### Point defects in crystals that contain oxygen: maximum gap near the Fermi level and maximum atomic spin moment

Listed below are 8 point defects in crystals that contain oxygen with their maximum gap near the Fermi level and maximum atomic spin moment, each worked out in VASP with mBJ. All calculations start from crystal structures relaxed with PBEsol.

```
crystal,crystal structure,defect,max. gap near the Fermi level (eV),max. spin moment of an atom (μB)
Fe3PO7,R3m,14.3% F,0.85,4.12
Li2Cr3TeO8,R-3m,"In-doped, cell of 28 atoms",0.95,2.70
TiNi2O4,spinel,25% Al,2.78,1.71
CaMgSi2O6,C2/c,"Cu-doped, cell of 40 atoms",2.61,0.85
AlBO3,R-3c,"Ge-doped, cell of 40 atoms",4.08,0.47
MgO,rock salt,"Sb-doped, cell of 32 atoms",3.47,0.28
Mg2SiO4,spinel,"Sb-doped, cell of 28 atoms",2.83,0.21
Li2TaNbO6,R3,"Li vacancy (site 1 of 2), cell of 39 atoms",3.88,0.19
```

No crystal here goes above the maximum gap near the Fermi level of Ge-doped AlBO3, which is 4.08 eV, or below that of Fe3PO7 with 14.3% F, which is 0.85 eV. As a rule of thumb, the maximum gap near the Fermi level tends to be smaller where the maximum atomic spin moment is larger. There are exceptions. Not every crystal fits, though. Ge-doped AlBO3 has a larger maximum atomic spin moment than Sb-doped Mg2SiO4 (0.47 μB against 0.21 μB), yet a larger maximum gap near the Fermi level (4.08 eV against 2.83 eV).